**Change in volume per atom and substitution energy for point defects in crystals that contain cadmium**

Here we collect 15 point defects in crystals that contain cadmium. For each one the table gives the change in volume per atom and substitution energy, calculated with r2SCAN+D3(BJ)-ATM using the unnamed plane-wave code.

```
crystal      crystal structure                      defect  change in volume (%)  substitution energy (eV)
Mg2ZnCdO4               P4/mmm  Cl-doped, cell of 32 atoms                 5.918                     4.518
CdS                   wurtzite  Te-doped, cell of 48 atoms                 1.412                     3.444
Zn5Cd2Se2S5                R3m  Sb-doped, cell of 42 atoms                 1.631                     3.349
CdSnO3                    Pnma  Bi-doped, cell of 40 atoms                 2.061                     3.182
Mg3Cd3Se5S                P3m1   P-doped, cell of 48 atoms                -0.607                     2.270
CdCu2GeS4               Pmn2_1  As-doped, cell of 32 atoms                 0.923                     1.693
CdSe                 rock salt  Cu-doped, cell of 32 atoms                -0.826                     1.669
Zn3Cd2Te2S3                R3m  Sb-doped, cell of 40 atoms                -0.259                     1.523
CdTe                  wurtzite  Cu-doped, cell of 36 atoms                -1.987                     1.521
CdSiAs2                  I-42d  Au-doped, cell of 40 atoms                -0.632                     1.142
Cd3SeS2                     Cm  Te-doped, cell of 36 atoms                 1.139                     0.614
CdCN2                     R-3m   B-doped, cell of 64 atoms                -0.032                     0.380
CdCu2SnSe4               I-42m  Ge-doped, cell of 32 atoms                -1.519                     0.330
Li2CdGeSe4               I-42m  Zn-doped, cell of 40 atoms                -1.222                    -0.011
In4CdP4S                   R3m  Al-doped, cell of 40 atoms                -1.186                    -0.626
```

The largest change in volume per atom in the table belongs to Cl-doped Mg2ZnCdO4 (5.918 %). The smallest change in volume per atom belongs to Cu-doped CdTe (-1.987 %). Crystals with a larger change in volume per atom tend to have a higher substitution energy as well, though not in every case. Compare Te-doped Cd3SeS2 with P-doped Mg3Cd3Se5S: Te-doped Cd3SeS2 has a larger change in volume per atom (1.139 % versus -0.607 %), and still its substitution energy of 0.614 eV is lower than the 2.270 eV of P-doped Mg3Cd3Se5S. The 3 crystals that contain zinc have a mean change in volume per atom of 2.430 %. For the others the mean is -0.206 %.

All defects here are neutral. Their energies refer to atoms exchanged with the pure elements.